Calculated surface energy and electron affinity of films that contain arsenic

Each of the 10 films that contain arsenic below appears with its surface energy and electron affinity, computed with PBEsol in GPAW.

| crystal | crystal structure | film | surface energy (J/m²) | electron affinity (eV) |
|---|---|---|---|---|
| AlGaSbAs(11-20) | R3m | 12.6 Å | 0.582 | 4.20 |
| Ga3Sb2As(100) | I-4m2 | 8.5 Å | 0.576 | 4.15 |
| Ca3Ag3AsP2(10-10) | P-62m | 18.1 Å | 1.086 | 2.39 |
| BaZn2As2(101) | I4/mmm | 3.9 Å | 0.630 | 3.43 |
| AgAsO2(001) | C2 | 18.9 Å | 0.330 | 2.95 |
| GaIn2As3(100) | I-4m2 | 4.2 Å | 0.489 | 3.94 |
| RbYCdAs2(010) | Cmc2_1 | 7.5 Å | 0.902 | 2.94 |
| Al4Sb2AsP(010) | Cm | 6.2 Å | 0.744 | 5.13 |
| Al3As2P(010) | Cc | 6.0 Å | 0.943 | 5.19 |
| SrNi2As2(101) | I4/mmm | 3.8 Å | 0.882 | 4.64 |

For electron affinity, the extremes are Al3As2P(010) with 5.19 eV and Ca3Ag3AsP2(10-10) with 2.39 eV. Between electron affinity and surface energy, the table shows no evident trend. For AgAsO2(001) and RbYCdAs2(010), the electron affinity is nearly identical (2.95 eV, 2.94 eV), while the surface energy is 0.330 J/m² and 0.902 J/m² respectively.